## Crystals of space group I4/mmm that contain platinum: density and mean nearest-neighbour distance

This brief covers 11 crystals of space group I4/mmm that contain platinum. Their density and mean nearest-neighbour distance, as listed in the table, were calculated with PET-MAD-S 1.6 in UPET. The mean atomic mass column follows from the formulas and is not an outcome of the calculations.

```
crystal   mean atomic mass (u)  density (g/cm³)  mean nearest-neighbour distance (Å)
Cu2AgPt                  107.5            12.84                               2.6522
Ag3Pt                    129.7            12.90                               2.8587
PtBi2                    204.3            13.22                               2.9658
PtRh3                    126.0            14.78                               2.7143
Zn3AgPt4                 135.5            15.27                               2.7030
AgPt2                    166.0            17.33                               2.7826
Pt2Rh                    164.4            18.39                               2.7270
Au3Pt                    196.5            19.02                               2.8870
Pt4Ru                    176.3            19.59                               2.7171
AuPt2                    195.7            20.17                               2.7888
AuPt3                    195.6            20.53                               2.8154
```

The mean nearest-neighbour distance ranges from 2.6522 Å for Cu2AgPt to 2.9658 Å for PtBi2. In general, the mean atomic mass is higher where the mean nearest-neighbour distance is larger, although the trend is not strict. The tendency does not hold for Ag3Pt compared with Pt4Ru. Although the mean nearest-neighbour distance of Ag3Pt is larger, 2.8587 Å as opposed to 2.7171 Å, its mean atomic mass of 129.7 u is lower than the 176.3 u of Pt4Ru.